Crystals that contain potassium: band gaps

For 12 crystals that contain potassium I calculated the band gaps with G0W0@PBE, using ABINIT 10.8.3, and collected the results below. These runs start from structures that r2SCAN had already relaxed. The mean atomic mass column isn't a calculated result. It follows directly from the formula.

```
crystal           structure  mean atomic mass (u)  band gap (eV)
KSnI3      cubic perovskite                107.70            0.8
K2GeSnSb2              P3m1                 85.51            0.3
KI                CsCl type                 83.00            5.1
KGeSb                P6_3mc                 77.83            0.4
KSnP                 P6_3mc                 62.93            1.4
K2PtC2                P-3m1                 59.46            1.6
KICl2                  R-3m                 59.22            4.3
KTaO3      cubic perovskite                 53.61            3.4
K2Se           antifluorite                 52.39            3.7
KLi2Sb              Heusler                 43.68            2.3
KCl               CsCl type                 37.27            7.8
KZnF3      cubic perovskite                 32.29            7.3
```

Of all the crystals here, K2GeSnSb2 has the smallest band gap, 0.3 eV, and KCl the largest, 7.8 eV. Band gap and mean atomic mass tend to move in opposite directions here. The crystals with a larger band gap mostly show a lower mean atomic mass. This does not hold for KI and KLi2Sb, though: the band gap of KI is larger (5.1 eV compared with 2.3 eV), yet its mean atomic mass is higher than that of KLi2Sb (83.00 u compared with 43.68 u). Averaged over the 3 crystals that contain tin, the band gap is 0.8 eV. For the rest it is 4.0 eV.